### Films that contain oxygen, ionisation energy, mean nearest-neighbour distance and band gap

Listed below are ionisation energy, mean nearest-neighbour distance and band gap of 14 films that contain oxygen. All values were calculated with PBEsol using GPAW.

\begin{tabular}{lrrrrr}
\hline
crystal & crystal structure & film & ionisation energy (eV) & mean nearest-neighbour distance (Å) & band gap (eV) \\
\hline
CsReO4(001) & I4\_1/amd & 7.3 Å & 7.373 & 1.942 & 4.446 \\
Ta2ZnO6(001) & C2 & 11.7 Å & 6.055 & 1.867 & 3.889 \\
ZrHfO4(010) & Pc & 5.2 Å & 7.342 & 1.991 & 3.888 \\
MgO(001) & rock salt & 6.3 Å & 5.278 & 2.099 & 3.541 \\
SiO2(001) & P4\_12\_12 & 5.2 Å & 7.928 & 1.582 & 3.299 \\
GeO2(100) & P4\_12\_12 & 9.9 Å & 8.315 & 1.770 & 3.073 \\
SrCaTi2O6(100) & I-42m & 10.8 Å & 6.331 & 1.979 & 2.621 \\
Mg5Zn3Sn2O10(11-20) & – & 8 Å, Sn at the surface & 5.115 & 1.952 & 2.411 \\
TiGeO4(001) & P2\_1/c & 4.9 Å & 7.114 & 1.813 & 2.391 \\
ScTaO4(100) & I-4m2 & 5.9 Å & 6.356 & 1.930 & 2.234 \\
Mg2ZnO3(001) & I4/mmm & 12.7 Å & 4.520 & 2.099 & 2.199 \\
Zn3S2O(10-10) & – & 10 Å, O at the surface & 5.670 & 2.110 & 1.666 \\
ZnO(001) & rock salt & 6.4 Å & 5.151 & 2.115 & 0.735 \\
ZrHfSe2O2(010) & – & 7 Å, Se at the surface & 4.494 & 2.226 & 0.198 \\
\hline
\end{tabular}

Where the ionisation energy is higher, the mean nearest-neighbour distance is mostly smaller. The tendency fails for ZrHfO4(010) and Ta2ZnO6(001): ionisation energy 7.342 eV against 6.055 eV, mean nearest-neighbour distance 1.991 Å against 1.867 Å. The crystal with the higher ionisation energy, ZrHfO4(010), has the larger mean nearest-neighbour distance.

Mean nearest-neighbour distance values of 2.110 Å for Zn3S2O(10-10) and 1.952 Å for Mg5Zn3Sn2O10(11-20) give another exception: the mean nearest-neighbour distance of Zn3S2O(10-10) is larger, although its ionisation energy is higher (5.670 eV against 5.115 eV). Of all entries, ZrHfSe2O2(010) has the largest mean nearest-neighbour distance (2.226 Å) and SiO2(001) the smallest (1.582 Å).